# Overview of ionisation energy and electron affinity in films that contain nitrogen

The ionisation energy and electron affinity shown here for 8 films that contain nitrogen come from rev-vdW-DF2 calculations run in CP2K 2026.2. All calculations start from structures relaxed with PBE.

| crystal | crystal structure | film | ionisation energy (eV) | electron affinity (eV) |
|---|---|---|---|---|
| Ga2InN3(010) | Imm2 | 20.0 Å | 6.1 | 5.4 |
| ScAl2InN4(11-20) | R-3m | 6.2 Å | 4.8 | 4.6 |
| AlBPN(11-20) | P3m1 | 4.8 Å | 5.7 | 4.2 |
| Si3N4(0001) | P6_3/m | 7.3 Å | 6.0 | 4.1 |
| AlBN2(11-20) | R3m | 4.3 Å | 5.0 | 4.0 |
| ScN(001) | rock salt | 9.0 Å | 3.8 | 3.8 |
| YSc4N5(100) | C2/m | 9.4 Å | 4.1 | 3.5 |
| Sc4InN5(010) | Immm | 6.8 Å | 4.1 | 3.4 |

Where the electron affinity is larger, the ionisation energy tends to be higher too. One exception is ScAl2InN4(11-20): its electron affinity is larger than that of Si3N4(0001) (4.6 eV against 4.1 eV), yet its ionisation energy is lower (4.8 eV against 6.0 eV). Electron affinity averages 3.8 eV among the 4 crystals that contain scandium and 4.4 eV among the others.